Maximum zone-centre phonon frequency without LO shift and elastic constant C44 across crystals that contain niobium

The table below lists the maximum zone-centre phonon frequency without LO shift and elastic constant C44 of 14 crystals that contain niobium, all calculated with HSE06 in the unnamed plane-wave code.

| crystal | max. phonon at Γ, no LO shift (cm⁻¹) | C44 (GPa) |
|---|---|---|
| NbGaN2 (P3m1) | 633.5 | 18 |
| NbMoSi (P-62m) | 464.8 | 151 |
| NbMo3 (Fm-3m) | 259.5 | 88 |
| NbAl5Ir2 (I4/mmm) | 395.4 | 106 |
| NbV3C4 (Pm-3m) | 763.6 | 231 |
| NbO2 (I4_1/a) | 835.0 | 95 |
| Nb2Al3Ni (P6_3/mmc) | 539.8 | 119 |
| NbPt2 (I4/mmm) | 177.2 | 96 |
| NbAl5Ni2 (I4/mmm) | 374.1 | 110 |
| NbAl5Co4 (P4/mmm) | 446.7 | 158 |
| NbZnAu6 (P4/mmm) | 160.1 | 44 |
| NbVN2 (P3m1) | 680.8 | 43 |
| TaNbGe (I4/mmm) | 259.6 | 50 |
| Ti7NbC4 (R3m) | 750.3 | 67 |

I don't see any clear relation between the elastic constant C44 and the maximum zone-centre phonon frequency without LO shift in this table. A similar elastic constant C44 doesn't mean a similar maximum zone-centre phonon frequency without LO shift here. NbO2 and NbPt2 have 95 GPa and 96 GPa, but 835.0 cm⁻¹ and 177.2 cm⁻¹. The elastic constant C44 ranges from 18 GPa for NbGaN2 up to 231 GPa for NbV3C4.